For 17 crystals that contain oxygen, we compute the band gaps with PBE, using CP2K 2026.2, and collect the results in the table below. The calculations use crystal structures that we relax beforehand with PBEsol. We do not calculate the mean atomic mass. We take it from the formula of each crystal.

| crystal | structure | band gap (eV) | mean atomic mass (u) |
|---|---|---|---|
| YFeO3 | cubic perovskite | 0.000 | 38.55 |
| MgCuW2O8 | P2 | 1.038 | 48.63 |
| HfRuSn2O6 | Fm-3m | 0.000 | 61.30 |
| ZrTiO4 | Pmn2_1 | 3.328 | 33.85 |
| BaSr2TiWO8 | R3m | 3.489 | 51.71 |
| LaTaSiGeO8 | I-4m2 | 3.163 | 45.71 |
| Sr2TaBiO6 | Pmm2 | 1.696 | 66.12 |
| Zr2TiNbO8 | Pmmm | 0.000 | 37.60 |
| CdBiClO2 | Cmcm | 1.603 | 77.77 |
| Sr2YTaO6 | Amm2 | 2.429 | 54.11 |
| NbGaO4 | Cmmm | 1.565 | 37.77 |
| LaTiO3 | cubic perovskite | 0.000 | 46.95 |
| Mg2ZnO3 | Immm | 2.783 | 27.00 |
| SrMgHfTiO6 | Pmm2 | 2.667 | 43.43 |
| BaSc2SnO6 | P4/mmm | 0.000 | 44.19 |
| Cr2O3 | R-3c | 1.799 | 30.40 |
| CsSeO4 | I4_1/amd | 0.000 | 45.98 |

The mean atomic mass is almost the same for LaTaSiGeO8 (45.71 u) and CsSeO4 (45.98 u). Their band gaps, 3.163 eV and 0.000 eV, are clearly different. Sorting the crystals by mean atomic mass does not bring the band gap into any clear order. If we split the table, the 4 crystals that contain strontium reach a mean band gap of 2.570 eV, and the rest reach 1.175 eV.